Results for crystals that contain tellurium: band gaps

This table holds calculated band gaps for 9 crystals that contain tellurium, obtained with WC in SIESTA. The geometries used here came from an earlier relaxation with PBEsol. The mean atomic mass needed no calculation beyond the formula.

\begin{tabular}{lrr}
\hline
crystal & band gap (eV) & mean atomic mass (u) \\
\hline
CdPb5Te6 (C2/m) & 0.27 & 160 \\
Pb2TeS (C2/m) & 0.48 & 144 \\
SnPb2TeSe2 (Immm) & 0.00 & 136 \\
MnPb2TeSe2 (P3m1) & 0.18 & 126 \\
GeSb2Te4 (R-3m) & 0.00 & 118 \\
ZrTe2 (C2/m) & 0.00 & 115 \\
MgCdTe2 (P3m1) & 1.43 & 98 \\
Sn4TeSeS2 (Pm) & 0.29 & 93 \\
Al2TeC (R3m) & 0.00 & 48 \\
\hline
\end{tabular}

The band gap and the mean atomic mass did not appear to be related in any clear way here. WC usually gives band gaps below the measured ones. Whether all of these crystals can be made was not settled by the calculations, and some are known only on paper.